The table lists maximum zone-centre phonon frequency without LO shift, refractive index and lattice parameter a for 6 crystals of space group C222_1, calculated with r2SCAN in the unnamed code.

<table>
<tr><th>crystal</th><th>max. phonon at Γ, no LO shift (cm⁻¹)</th><th>long-wavelength refractive index</th><th>a (Å)</th></tr>
<tr><td>SiO2</td><td>1259</td><td>1.5</td><td>4.933</td></tr>
<tr><td>AlGa2AsN2</td><td>631</td><td>2.8</td><td>4.885</td></tr>
<tr><td>SnO2</td><td>948</td><td>1.7</td><td>5.714</td></tr>
<tr><td>SiSe2</td><td>459</td><td>2.4</td><td>5.716</td></tr>
<tr><td>SnSe2</td><td>253</td><td>2.5</td><td>6.040</td></tr>
<tr><td>AlGa2AsP2</td><td>438</td><td>3.0</td><td>5.530</td></tr>
</table>

A higher refractive index mostly goes with a lower maximum zone-centre phonon frequency without LO shift in this table. The tendency does not hold for AlGa2AsN2 compared with SiSe2. With refractive index values of 2.8 and 2.4, their maximum zone-centre phonon frequencies without LO shift are 631 cm⁻¹ and 459 cm⁻¹, so the maximum zone-centre phonon frequency without LO shift of AlGa2AsN2 is higher. The highest maximum zone-centre phonon frequency without LO shift in the table belongs to SiO2 (1259 cm⁻¹), the lowest to SnSe2 (253 cm⁻¹).